**Density and mean nearest-neighbour distance of crystals that contain zinc**

We ran PBEsol calculations in VASP 6.6.1 for 10 crystals that contain zinc. The table shows the resulting density and mean nearest-neighbour distance. The mean atomic mass follows directly from each formula. Calculations like these do not show which crystals can be made. A few of the crystals listed exist only on paper.

| crystal | structure | mean atomic mass (u) | density (g/cm³) | mean nearest-neighbour distance (Å) |
|---|---|---|---|---|
| Mg3ZnTe4 | Cm | 81 | 4.2 | 2.710 |
| ZnHg5Te6 | P1 | 153 | 8.7 | 2.709 |
| Zr3ZnCu2 | Fd-3m | 78 | 7.6 | 2.682 |
| Ca3Zn4As4 | Immm | 62 | 5.2 | 2.654 |
| ZnCuPt2 | Heusler | 130 | 15.9 | 2.599 |
| Zn2BeSe3 | Immm | 63 | 6.1 | 2.527 |
| ZnHgSeS | R3m | 94 | 6.6 | 2.405 |
| CaZn2N2 | P-3m1 | 40 | 5.4 | 2.158 |
| ZnCd2NiF8 | Immm | 42 | 5.2 | 2.038 |
| Mg4ZnCdO6 | Cm | 31 | 4.1 | 1.984 |

On the whole, the mean atomic mass is higher in crystals whose mean nearest-neighbour distance is larger. The tendency does not hold for Ca3Zn4As4 compared with ZnHgSeS. Ca3Zn4As4 has the larger mean nearest-neighbour distance, 2.654 Å against 2.405 Å. Its mean atomic mass of 62 u is still lower than the 94 u of ZnHgSeS. ZnHg5Te6 has a mean nearest-neighbour distance of 2.709 Å and Zr3ZnCu2 one of 2.682 Å. Their mean atomic mass values, 153 u and 78 u, lie well apart.